Below are Poisson's ratio, shear modulus, minimum optical phonon frequency and formation energy for 7 crystals that contain germanium. All values come from rVV10 calculations run in the unnamed code.

| crystal | structure | Poisson's ratio | shear modulus (GPa) | min. optical phonon at Γ (cm⁻¹) | formation energy (eV/atom) |
|---|---|---|---|---|---|
| Zn2SiGeSe6 | R3 | 0.3400 | 14.5 | 59.9 | -0.273 |
| InGeTe3 | R-3 | 0.2986 | 12.7 | 27.4 | -0.160 |
| GeSnO2 | P4mm | 0.2963 | 20.1 | 40.0 | -1.319 |
| GeSnF4 | P2_1 | 0.2709 | 11.7 | 57.9 | -2.328 |
| Cr2SiGeTe6 | R3 | 0.2690 | 17.4 | 73.0 | -0.114 |
| GeSnBi4Se8 | C2/m | 0.2534 | 23.4 | -25.9 | -0.376 |
| GeSnS2 | Pmc2_1 | 0.2516 | 18.9 | 38.8 | -0.522 |

The table shows no clear relation between Poisson's ratio and formation energy.

Where the table shows a negative phonon frequency, the mode is imaginary and the structure is not stable in this form.